For 20 crystals of space group C2 that contain germanium, we calculated the formation energy, mean nearest-neighbour distance and density. The calculations used PET-OMat-S and were carried out in UPET 0.3.1.

```
crystal         formation energy (eV/atom)  mean nearest-neighbour distance (Å)  density (g/cm³)
TiTaSi3Ge                           −0.452                                 2.58             7.17
K2Hg3Ge2Se8                         −0.508                                 2.56             5.07
Ga4Co6Ge3Sn                         −0.168                                 2.43             8.25
Si3Ge5Pb2                            0.159                                 2.50             5.56
Si4Ge6SnPb                           0.126                                 2.49             4.85
Hf3Ge3N8                            −0.759                                 1.90             8.04
ZrHf3Si6Ge2                         −0.476                                 2.66             7.75
Ti3TaSi4Ge4                         −0.450                                 2.57             6.60
Si2Ge3Sn6Pb                          0.115                                 2.67             5.36
Ti4Si7Ge                            −0.527                                 2.54             4.43
Ta3Si4Ge2                           −0.366                                 2.60             9.67
TiMoSi3Ge                           −0.444                                 2.53             5.83
K2Hg3Ge2Te8                         −0.333                                 2.78             5.25
Si6Ge7Sn                             0.040                                 2.44             4.13
Mg2Hg2GePb3As8                      −0.019                                 2.62             6.11
ZrTi3Si4Ge4                         −0.470                                 2.60             5.57
Sc2GeTe2Se2                         −0.977                                 2.69             5.05
K2Hg3Ge2S8                          −0.542                                 2.41             4.28
V4Si7Ge                             −0.429                                 2.47             5.00
Si5Ge7                               0.178                                 2.43             4.45
```

Si5Ge7 has the highest formation energy in the table. The lowest belongs to Sc2GeTe2Se2. For this set of crystals, the formation energy does not track the density. Split the table in two. The 4 crystals that contain lead average 0.095 eV/atom in formation energy, and the remaining ones average −0.418 eV/atom.